**Table of computed density, bulk modulus and maximum zone-centre phonon frequency without LO shift for crystals that contain arsenic**

This table collects the calculated density, bulk modulus and maximum zone-centre phonon frequency without LO shift of 10 crystals that contain arsenic. CP2K serves for all calculations, which use LDA.

\begin{tabular}{lrrr}
\hline
crystal & density (g/cm³) & bulk modulus (GPa) & max. phonon at Γ, no LO shift (cm⁻¹) \\
\hline
Cd2AsI (P3m1) & 5.54 & 31.8 & 219.3 \\
AgBiAsI (R3m) & 8.04 & 49.4 & 181.2 \\
SbAsSe3 (R3m) & 6.11 & 49.8 & 227.0 \\
GaIn3BiAs3 (Amm2) & 6.20 & 53.3 & 218.5 \\
Al3Bi2As (P3m1) & 5.71 & 53.3 & 351.7 \\
Al4Sb3As (R3m) & 4.24 & 59.6 & 367.5 \\
AlGa2Sb2As (P3m1) & 5.14 & 59.8 & 361.2 \\
CdSiAs2 (I-42d) & 5.19 & 71.1 & 387.9 \\
InSbAsN (P3m1) & 6.12 & 75.6 & 462.5 \\
TiAs (rock salt) & 6.22 & 136.5 & 287.6 \\
\hline
\end{tabular}

- The table spans bulk modulus values between 31.8 GPa, for Cd2AsI, and 136.5 GPa, for TiAs.
- The maximum zone-centre phonon frequency without LO shift and the bulk modulus follow a common trend: where the maximum zone-centre phonon frequency without LO shift is higher, the bulk modulus is usually higher too.
- The trend does not hold for Al4Sb3As and TiAs. Although the maximum zone-centre phonon frequency without LO shift of Al4Sb3As is higher (367.5 cm⁻¹ against 287.6 cm⁻¹), its bulk modulus is lower (59.6 GPa against 136.5 GPa).

With LDA, volumes tend to fall slightly below measured values, which raises the densities slightly.